A table of band gap, ionisation energy and electron affinity for films that contain oxygen

The values in the following table, the band gap, ionisation energy and electron affinity of 10 films that contain oxygen, were obtained from revTPSS calculations in VASP 6.6.1. The calculations use crystal structures that had already been relaxed with another method, PBEsol.

| crystal | crystal structure | film | band gap (eV) | ionisation energy (eV) | electron affinity (eV) |
|---|---|---|---|---|---|
| GeSnO4(100) | – | 10 Å, O at the surface | 0.8 | 7.800 | 7.0 |
| GeO2(001) | rutile | 4.3 Å | 0.8 | 6.936 | 6.1 |
| YTaO4(010) | P2_1/c | 7.4 Å | 3.6 | 7.427 | 3.8 |
| Ba2Mn2Se2OF2(100) | I4/mmm | 4.2 Å | 0.8 | 4.114 | 3.3 |
| BaZnSO(100) | Cmcm | 7.8 Å | 2.2 | 4.519 | 2.3 |
| ZrHfO4(001) | – | 7 Å, O at the surface | 3.8 | 5.799 | 2.0 |
| HfO2(001) | rutile | 6.4 Å | 4.4 | 6.434 | 2.0 |
| Ba2ZnO3(001) | C2/c | 18.7 Å | 2.6 | 4.082 | 1.4 |
| Y2O3(11-20) | P-3m1 | 7.3 Å | 2.9 | 4.284 | 1.3 |
| Ba2HfO4(001) | I4/mmm | 13.3 Å | 3.0 | 3.713 | 0.7 |

- Crystals with a higher ionisation energy tend to have a larger electron affinity as well.
- Not every pair fits, however. Compared with Ba2Mn2Se2OF2(100), ZrHfO4(001) has the higher ionisation energy, 5.799 eV against 4.114 eV, and still its electron affinity of 2.0 eV is smaller than the 3.3 eV of Ba2Mn2Se2OF2(100).
- The ionisation energy ranges from 3.713 eV for Ba2HfO4(001) up to 7.800 eV for GeSnO4(100).
- The 4 crystals that contain barium have a mean ionisation energy of 4.107 eV, against 6.447 eV for the others.